## The maximum gap near the Fermi level, substitution energy and distance to the site's neighbours of sulfur-doped crystals from calculation

The table lists the calculated maximum gap near the Fermi level, substitution energy and distance to the site's neighbours of 10 sulfur-doped crystals, obtained with r2SCAN in the unnamed code.

\begin{tabular}{lrrrrr}
\hline
crystal & crystal structure & defect & max. gap near the Fermi level (eV) & substitution energy (eV) & mean distance to neighbours (Å) \\
\hline
CaF2 & fluorite & S-doped, cell of 48 atoms & 5.25 & 7.62 & 2.64 \\
MgF2 & rutile & S-doped, cell of 24 atoms & 3.68 & 6.99 & 2.36 \\
LiTaO3 & R3c & S-doped, cell of 40 atoms & 2.82 & 4.52 & 2.35 \\
KNbO3 & P4mm & S-doped, cell of 40 atoms & 1.32 & 4.21 & 2.34 \\
AlAgO2 & R-3m & S-doped, cell of 52 atoms & 1.76 & 3.95 & 2.26 \\
LiNbO3 & R-3 & S-doped, cell of 40 atoms & 3.21 & 3.57 & 2.40 \\
K3I2Cl & P-3m1 & S-doped, cell of 24 atoms & 3.80 & 2.80 & 3.36 \\
InCuO2 & R-3m & S-doped, cell of 28 atoms & 0.73 & 2.41 & 2.01 \\
Sr5TeSe4 & I4/m & S-doped, cell of 40 atoms & 2.53 & -0.11 & 3.11 \\
Mg2ZnCdSe4 & I-42m & S-doped, cell of 32 atoms & 2.26 & -0.26 & 2.47 \\
\hline
\end{tabular}

Among these crystals, S-doped CaF2 has the largest maximum gap near the Fermi level, at 5.25 eV, and S-doped InCuO2 the smallest maximum gap near the Fermi level, at 0.73 eV. Crystals with a larger distance to the site's neighbours tend to have a larger maximum gap near the Fermi level. S-doped Sr5TeSe4 runs against this tendency: its distance to the site's neighbours is larger than that of S-doped MgF2 (3.11 Å vs. 2.36 Å), but its maximum gap near the Fermi level is smaller (2.53 eV vs. 3.68 eV). S-doped MgF2 and S-doped KNbO3 have nearly the same distance to the site's neighbours (2.36 Å and 2.34 Å) but clearly different values of maximum gap near the Fermi level (3.68 eV and 1.32 eV).